Given below are minimum direct gaps of 9 crystals of two elements, as calculated with WC using FLEUR. A separate PBEsol relaxation preceded these calculations. The mean atomic mass is given by the chemical formula alone and was not calculated.

| crystal | structure | mean atomic mass (u) | minimum direct gap (eV) |
|---|---|---|---|
| CsBr | CsCl type | 106 | 4.45 |
| KBr | CsCl type | 60 | 4.27 |
| RbBr | CsCl type | 83 | 4.21 |
| LiBr | CsCl type | 43 | 3.73 |
| SrO | NiAs type | 52 | 3.09 |
| BaS | NiAs type | 85 | 2.27 |
| Ge3N4 | I-43d | 39 | 1.89 |
| Rh2O3 | R-3c | 51 | 0.85 |
| ZnO | P4_2/mnm | 41 | 0.71 |

A higher mean atomic mass mostly goes with a larger minimum direct gap here. Compare BaS (mean atomic mass 85 u, minimum direct gap 2.27 eV) with KBr (mean atomic mass 60 u, minimum direct gap 4.27 eV). BaS has the higher mean atomic mass, yet the smaller minimum direct gap. SrO and Rh2O3 have nearly the same mean atomic mass (52 u and 51 u), but their minimum direct gap differs clearly: 3.09 eV against 0.85 eV. The mean minimum direct gap is 4.17 eV for the 4 crystals that contain bromine and 1.76 eV for all others. The minimum direct gap goes up at some steps and down at others as one element moves down its group: KBr 4.27 eV, RbBr 4.21 eV, CsBr 4.45 eV.